We calculated the mean nearest-neighbour distance and formation energy of 11 crystals of space group F-43m with PBE, using CP2K, and list them in the following table. The mean atomic mass is not a calculated result but follows from the chemical formula.

| crystal | mean nearest-neighbour distance (Å) | mean atomic mass (u) | formation energy (eV/atom) |
|---|---|---|---|
| TiTaCuRu | 2.7032 | 98.36 | -0.1920 |
| BaNaTiBiO6 | 2.1838 | 51.32 | -2.0017 |
| BaSrZrSnO6 | 2.2702 | 53.09 | -2.6891 |
| ZnAl4CdO8 | 1.9582 | 29.55 | -2.4790 |
| AlNiCuPt | 2.5776 | 86.08 | -0.4411 |
| Al4GaHgSe8 | 2.6063 | 72.14 | -0.6835 |
| BaSrTiRuO6 | 2.1607 | 46.99 | -2.4593 |
| NiPdRh4S8 | 2.3129 | 59.52 | -0.4463 |
| KLaMgWO6 | 2.1129 | 48.21 | -2.5800 |
| GaAlSb2 | 2.7022 | 85.06 | -0.1839 |
| SrTiNbSnO6 | 2.1679 | 44.31 | -2.5273 |

The highest formation energy in the table belongs to GaAlSb2 (-0.1839 eV/atom), the lowest formation energy to BaSrZrSnO6 (-2.6891 eV/atom). The mean nearest-neighbour distance is usually larger where the formation energy is higher. Exceptions exist. One is ZnAl4CdO8, whose formation energy of -2.4790 eV/atom is higher than the -2.6891 eV/atom of BaSrZrSnO6, while its mean nearest-neighbour distance of 1.9582 Å is smaller than the 2.2702 Å of BaSrZrSnO6.